## Results for crystals that contain molybdenum: volume per atom and density

For 12 crystals that contain molybdenum, we calculated volume per atom and density with MACE-MPA-0 as implemented in MACE, and the results are collected below. The mean atomic mass column is not a result of the calculations but follows from the formula.

\begin{tabular}{lrrrr}
\hline
crystal & structure & mean atomic mass (u) & volume per atom (Å³) & density (g/cm³) \\
\hline
CoW6Mo & P-6m2 & 157.24 & 15.65 & 16.684 \\
WMo4 & C2/m & 113.53 & 15.74 & 11.975 \\
RuMo & P-3m1 & 98.51 & 14.91 & 10.968 \\
CoCuMo6 & Pm-3 & 87.27 & 14.93 & 9.709 \\
TaCo6Mo & P-6m2 & 78.81 & 11.88 & 11.020 \\
CoMo & CsCl type & 77.44 & 13.25 & 9.705 \\
TiNb2Co8Mo & P-4m2 & 66.76 & 12.57 & 8.822 \\
NiMoP & P-62m & 61.87 & 12.91 & 7.958 \\
NbMoCN & R3m & 53.72 & 10.73 & 8.312 \\
Hf2TiMoO8 & Pmm2 & 52.40 & 10.96 & 7.937 \\
Mo5B6 & Cmmm & 49.51 & 9.97 & 8.249 \\
MoO3 & P4/nmm & 35.99 & 14.82 & 4.032 \\
\hline
\end{tabular}

Of all entries, WMo4 has the largest volume per atom, at 15.74 Å³, and Mo5B6 the smallest, at 9.97 Å³. If you compare crystals two at a time, the one with the higher mean atomic mass mostly also has the larger volume per atom. The tendency does not hold for TaCo6Mo compared with MoO3. Although the mean atomic mass of TaCo6Mo is higher, at 78.81 u against 35.99 u, its volume per atom of 11.88 Å³ is smaller than the 14.82 Å³ of MoO3.